Exercise: outward shift of the neighbours and maximum gap near the Fermi level for a set of titanium vacancies

For this exercise we take 7 titanium vacancies and tabulate their outward shift of the neighbours and maximum gap near the Fermi level. Every value was calculated with PBE, using Quantum ESPRESSO 7.5.

| crystal | crystal structure | defect | mean outward shift of neighbours (Å) | max. gap near the Fermi level (eV) |
|---|---|---|---|---|
| TiSiO4 | P2 | Ti vacancy (site 2 of 3), cell of 35 atoms | -0.199 | 1.698 |
| TiPtGe | half-Heusler | Ti vacancy, cell of 23 atoms | 0.007 | 0.486 |
| SrCaTi2O6 | I-42m | Ti vacancy, cell of 39 atoms | 0.111 | 1.980 |
| Sr5ZrTi4O15 | R-3m | Ti vacancy (site 2 of 2), cell of 24 atoms | 0.121 | 2.322 |
| BaSrTi2O6 | P4/mmm | Ti vacancy, cell of 29 atoms | 0.141 | 1.692 |
| KLaTi2O6 | Amm2 | Ti vacancy (site 1 of 2), cell of 29 atoms | 0.146 | 1.784 |
| ZrTi2Pb3O9 | Cmm2 | Ti vacancy, cell of 29 atoms | 0.759 | 1.482 |

The largest outward shift of the neighbours in the table belongs to the Ti vacancy in ZrTi2Pb3O9, at 0.759 Å, and the smallest to the Ti vacancy in TiSiO4, at -0.199 Å. No clear tendency links the outward shifts of the neighbours to the maximum gaps near the Fermi level of these crystals.